Band gaps of crystals of four elements from calculation

The band gaps in this table belong to 10 crystals of four elements and result from calculations with LDA in Quantum ESPRESSO 7.5. Before these calculations, another method, PBEsol, relaxed the structures. Note the difference in origin: the calculations give the other values, while the formula gives the mean atomic mass.

<table>
<tr><th>crystal</th><th>mean atomic mass (u)</th><th>band gap (eV)</th></tr>
<tr><td>TaMoCN (P-6m2)</td><td>76</td><td>0.000</td></tr>
<tr><td>NaLaPb2O6 (Amm2)</td><td>67</td><td>0.000</td></tr>
<tr><td>PtIr2RuSi4 (Pm)</td><td>99</td><td>0.000</td></tr>
<tr><td>Zr2SiGeO8 (Cmm2)</td><td>34</td><td>2.451</td></tr>
<tr><td>NaLiB2F8 (Amm2)</td><td>17</td><td>7.831</td></tr>
<tr><td>Ni2PdPtGe4 (Pm)</td><td>89</td><td>0.000</td></tr>
<tr><td>MgTaNbO6 (P4_2nm)</td><td>44</td><td>2.486</td></tr>
<tr><td>Al6SbAs4P (Cm)</td><td>51</td><td>1.139</td></tr>
<tr><td>Al4SbAs2P (R3m)</td><td>51</td><td>0.376</td></tr>
<tr><td>FeCoPdPt (Pmmm)</td><td>104</td><td>0.000</td></tr>
</table>

Sort the table by band gap, and the mean atomic mass mostly decreases along it. The tendency breaks for MgTaNbO6 and Zr2SiGeO8. With 2.486 eV against 2.451 eV, the band gap of MgTaNbO6 is larger, yet its mean atomic mass (44 u) is higher than that of Zr2SiGeO8 (34 u).